Volume per atom, Young's modulus and elastic constant C11 of crystals of three elements

This table reports the volume per atom, Young's modulus and elastic constant C11 of 19 crystals of three elements, calculated with MACE-MPA-0+D3(BJ) using MACE.

<table>
<tr><th>crystal</th><th>volume per atom (Å³)</th><th>Young's modulus (GPa)</th><th>C11 (GPa)</th></tr>
<tr><td>ScAl5N6 (R32)</td><td>10.2</td><td>275</td><td>341.02</td></tr>
<tr><td>SrZrO3 (cubic perovskite)</td><td>14.5</td><td>229</td><td>331.72</td></tr>
<tr><td>MgGeO3 (R32)</td><td>9.8</td><td>248</td><td>306.23</td></tr>
<tr><td>MgHfO3 (R32)</td><td>11.5</td><td>200</td><td>269.29</td></tr>
<tr><td>Sr3ZnO4 (Pm-3m)</td><td>15.6</td><td>160</td><td>204.46</td></tr>
<tr><td>YAlN2 (P3m1)</td><td>14.1</td><td>105</td><td>201.50</td></tr>
<tr><td>NbAlC2 (P6_3mc)</td><td>13.1</td><td>118</td><td>199.81</td></tr>
<tr><td>Yb2SO (P4/mmm)</td><td>17.4</td><td>123</td><td>187.12</td></tr>
<tr><td>AlBP2 (P-4m2)</td><td>15.1</td><td>108</td><td>128.59</td></tr>
<tr><td>SnSeS (P3m1)</td><td>24.0</td><td>49</td><td>109.66</td></tr>
<tr><td>Sr3SeO2 (P-3m1)</td><td>21.1</td><td>86</td><td>101.48</td></tr>
<tr><td>Al2SeS (P3m1)</td><td>23.4</td><td>33</td><td>97.50</td></tr>
<tr><td>Ga2GeS (I-42d)</td><td>22.0</td><td>63</td><td>95.76</td></tr>
<tr><td>GaIn4As5 (R3m)</td><td>27.6</td><td>56</td><td>92.86</td></tr>
<tr><td>CuInS2 (R-3m)</td><td>22.4</td><td>34</td><td>78.62</td></tr>
<tr><td>Mg2AsCl (P3m1)</td><td>22.7</td><td>39</td><td>77.87</td></tr>
<tr><td>As2Te2Se (R-3m)</td><td>26.4</td><td>36</td><td>76.94</td></tr>
<tr><td>LiInSe2 (P-4m2)</td><td>25.4</td><td>39</td><td>69.73</td></tr>
<tr><td>In4Sb3P (P-43m)</td><td>32.3</td><td>47</td><td>61.04</td></tr>
</table>

Among these crystals, ScAl5N6 has the highest elastic constant C11, 341.02 GPa, and In4Sb3P the lowest elastic constant C11, 61.04 GPa. Crystals with a higher elastic constant C11 tend to have a smaller volume per atom. Compared with Ga2GeS, SnSeS has a higher elastic constant C11 (109.66 GPa vs. 95.76 GPa) and still a larger volume per atom (24.0 Å³ vs. 22.0 Å³), contrary to the trend. Averaged over the 6 entries that contain oxygen, the elastic constant C11 is 233.38 GPa, whereas the remaining crystals average 125.45 GPa.